**Table of ionisation energy, mean nearest-neighbour distance and minimum direct gap for films that contain magnesium**

PBEsol calculations in VASP 6.6.1 give the ionisation energy, mean nearest-neighbour distance and minimum direct gap of the 9 films that contain magnesium listed here.

| crystal | crystal structure | film | ionisation energy (eV) | mean nearest-neighbour distance (Å) | minimum direct gap (eV) |
|---|---|---|---|---|---|
| Mg2SeS(010) | Pmmn | 10.6 Å | 5.09 | 2.5947 | 2.43 |
| MgZnSe2(11-20) | – | 10 Å, Se at the surface | 5.96 | 2.4450 | 2.26 |
| MgCd2O3(11-20) | P3m1 | 3.4 Å | 5.68 | 1.9684 | 1.79 |
| Mg4ZnO5(110) | C2/m | 5.6 Å | 4.80 | 1.9316 | 1.52 |
| Mg3ZnO4(010) | C2/m | 7.5 Å | 4.64 | 2.0287 | 1.35 |
| KMgBi(100) | P4/nmm | 4.9 Å | 3.07 | 3.0491 | 0.71 |
| Mg2Si2SeO5(100) | – | 12 Å, Se at the surface | 3.96 | 1.7651 | 0.68 |
| MgSb2(010) | P2_1/m | 8.1 Å | 4.51 | 2.8441 | 0.62 |
| Mg4SiGe(11-20) | R-3m | 9.0 Å | 3.87 | 2.6997 | 0.43 |

- At 2.43 eV, the minimum direct gap of Mg2SeS(010) is the largest in the table. At 0.43 eV, that of Mg4SiGe(11-20) is the smallest.
- The minimum direct gap mostly rises with the ionisation energy: a higher ionisation energy tends to mean a larger minimum direct gap.
- Exceptions exist. For MgSb2(010), the ionisation energy is 4.51 eV and the minimum direct gap 0.62 eV, for KMgBi(100) they are 3.07 eV and 0.71 eV, so the ionisation energy of MgSb2(010) is higher while its minimum direct gap is smaller.
- The 3 crystals that contain selenium have a mean minimum direct gap of 1.79 eV, the others one of 1.07 eV.